## Crystals of space group Pa-3: mean nearest-neighbour distance, entropy at 298 K and transverse speed of sound

For 14 crystals of space group Pa-3 the table gives mean nearest-neighbour distance, entropy at 298 K and transverse speed of sound. The numbers were calculated with PET-OMAD-S, run in UPET 0.3.1.

| crystal | mean nearest-neighbour distance (Å) | entropy at 298 K (J/(K·mol of atoms)) | transverse speed of sound (km/s) |
|---|---|---|---|
| FeS2 | 2.20 | 17.5 | 4.938 |
| RuS2 | 2.24 | 19.3 | 4.349 |
| FeSe2 | 2.36 | 26.0 | 3.740 |
| SnO2 | 2.09 | 18.9 | 3.673 |
| PtP2 | 2.25 | 22.3 | 3.270 |
| CoSe2 | 2.37 | 30.0 | 3.085 |
| FeTe2 | 2.56 | 32.2 | 3.005 |
| OsTe2 | 2.65 | 34.3 | 2.700 |
| NiAs2 | 2.37 | 29.7 | 2.687 |
| CuS2 | 2.16 | 29.6 | 2.558 |
| NiSe2 | 2.41 | 33.6 | 2.551 |
| RhTe2 | 2.66 | 38.2 | 2.292 |
| PdSb2 | 2.68 | 38.4 | 1.993 |
| PtBi2 | 2.78 | 47.1 | 1.429 |

Looking at transverse speed of sound, the range runs from 1.429 km/s for PtBi2 up to 4.938 km/s for FeS2. Entropy at 298 K and transverse speed of sound roughly move against each other: where the entropy at 298 K is higher, the transverse speed of sound is mostly lower. FeTe2 breaks this: its entropy at 298 K is higher than that of CuS2, 32.2 J/(K·mol of atoms) against 29.6 J/(K·mol of atoms), yet its transverse speed of sound is higher, 3.005 km/s against 2.558 km/s. Here only one element changes, down a group, and the transverse speed of sound falls every time: FeS2 4.938 km/s, FeSe2 3.740 km/s, FeTe2 3.005 km/s. Split the table: the 3 crystals that contain sulfur average 3.948 km/s in transverse speed of sound, the remaining ones 2.766 km/s.